# Crystals of four elements compared by density of states near the Fermi level, degree of spin polarisation near the Fermi level and net spin moment per atom

This table gives calculated density of states near the Fermi level, degree of spin polarisation near the Fermi level and net spin moment per atom of 10 crystals of four elements. The calculations were done with PBE+U in VASP 6.6.1. The calculations start from structures that had already been relaxed with PBE. Mean atomic masses are taken from the formulas, not from the calculations.

```
crystal              DOS within 0.2 eV of the Fermi level (states/eV per atom)  degree of spin polarisation (%)  net moment per atom (μB)  mean atomic mass (u)
La2AlFeS6 (P4/mmm)                                                       0.136                             34.9                     0.462                    55
Sc2Mn2N3Cl3 (P-6m2)                                                      0.159                             24.0                     0.732                    35
La2AlFeSe6 (P4/mmm)                                                      0.257                             13.1                     0.435                    83
LaNi2BO6 (R32)                                                           0.271                             92.5                     0.200                    36
La2AlRuO6 (P4/mmm)                                                       0.273                             36.4                     0.085                    50
Cr2FeAuO4 (C2/m)                                                         0.365                             51.5                     1.151                    53
La2MgMoO6 (R-3)                                                          0.449                            100.0                     0.200                    49
La2MgCrO6 (R-3)                                                          0.474                            100.0                     0.200                    45
Ba2MnCrO6 (P4/mmm)                                                       0.510                             92.6                     0.498                    48
Ba2MnCoO6 (P4/mmm)                                                       0.621                             44.4                     0.684                    48
```

At 0.621 states/eV per atom, the density of states near the Fermi level of Ba2MnCoO6 is the highest in the table. At 0.136 states/eV per atom, that of La2AlFeS6 is the lowest. A higher density of states near the Fermi level tends to come with a higher degree of spin polarisation near the Fermi level. The trend does not always hold. Ba2MnCoO6 has a higher density of states near the Fermi level than La2MgMoO6 (0.621 states/eV per atom against 0.449 states/eV per atom), yet its degree of spin polarisation near the Fermi level is lower: 44.4 % compared with 100.0 %. La2AlFeSe6 and La2AlFeS6 also run against the trend. The density of states near the Fermi level of La2AlFeSe6 is higher (0.257 states/eV per atom against 0.136 states/eV per atom), but the degree of spin polarisation near the Fermi level of La2AlFeSe6, 13.1 %, is lower than the 34.9 % found for La2AlFeS6. LaNi2BO6 and La2AlRuO6 nearly match in density of states near the Fermi level (0.271 states/eV per atom and 0.273 states/eV per atom), whereas their degrees of spin polarisation near the Fermi level stand clearly apart at 92.5 % and 36.4 %. Splitting the table by whether the crystals contain oxygen gives a mean density of states near the Fermi level of 0.423 states/eV per atom for those 7 and 0.184 states/eV per atom for the others.